### A look at effective hole mass, Young's modulus, effective electron mass and bulk modulus in crystals of space group Pm that contain tellurium

Here are 7 crystals of space group Pm that contain tellurium with their effective hole mass, Young's modulus, effective electron mass and bulk modulus. Every value comes from a PBEsol calculation run in VASP.

| crystal | hole mass (mₑ) | Young's modulus (GPa) | electron mass (mₑ) | bulk modulus (GPa) |
|---|---|---|---|---|
| Zn4Te3Se | 0.2 | 63.68 | 0.10 | 53 |
| CaY2Te3Se | 0.3 | 59.84 | 0.34 | 38 |
| In4TeS3 | 0.4 | 49.34 | 0.30 | 33 |
| Mg2Zn2Te3Se | 0.3 | 44.28 | 0.11 | 44 |
| ZnCd3Te2SeS | 0.2 | 41.41 | 0.06 | 48 |
| Mg2ZnCdTe4 | 0.2 | 38.69 | 0.11 | 41 |
| Mg3CdTe4 | 0.4 | 31.79 | 0.15 | 38 |

- A higher bulk modulus mostly comes with a smaller effective electron mass.
- Compare Zn4Te3Se with ZnCd3Te2SeS. Zn4Te3Se has a higher bulk modulus, 53 GPa against 48 GPa, and still its effective electron mass, at 0.10 mₑ, is larger than that of ZnCd3Te2SeS, at 0.06 mₑ.
- CaY2Te3Se has the largest effective electron mass in the table, at 0.34 mₑ, and ZnCd3Te2SeS the smallest, at 0.06 mₑ.